# Effective electron mass and band gap in crystals that contain cadmium

Calculations with PBEsol in VASP 6.6.1 give the effective electron mass and band gap of the 9 crystals that contain cadmium shown in the table. Unlike the other quantities, the mean atomic mass is taken from the formula rather than calculated.

```
crystal,structure,mean atomic mass (u),electron mass (mₑ),band gap (eV)
ZnCd5Se4S2,P3m1,84.0,0.1,0.58
Sc2Zn2CdO6,R3m,39.0,0.3,1.39
Mg2Cd4SeS5,P3m1,61.5,0.1,0.93
Mg2ZnCdO4,Pmm2,36.3,0.2,1.27
ZnCdTeSe,P-4m2,96.1,0.1,0.58
CdSiO3,R32,37.7,0.3,1.68
Li6CdCl8,Fm-3m,29.2,0.5,4.16
MgCd4Te2Se3,R3m,96.6,0.1,0.31
CdPbTeS,P3m1,119.8,0.4,0.62
```

MgCd4Te2Se3 has the smallest band gap (0.31 eV), and Li6CdCl8 the largest (4.16 eV). Mean atomic mass and band gap tend to move in opposite directions, a higher mean atomic mass mostly going with a smaller band gap. Although the mean atomic mass of CdPbTeS is higher than that of ZnCd5Se4S2 (119.8 u against 84.0 u), its band gap is larger (0.62 eV against 0.58 eV).

The calculations do not establish whether all of these crystals can be made, and some of them exist only on paper.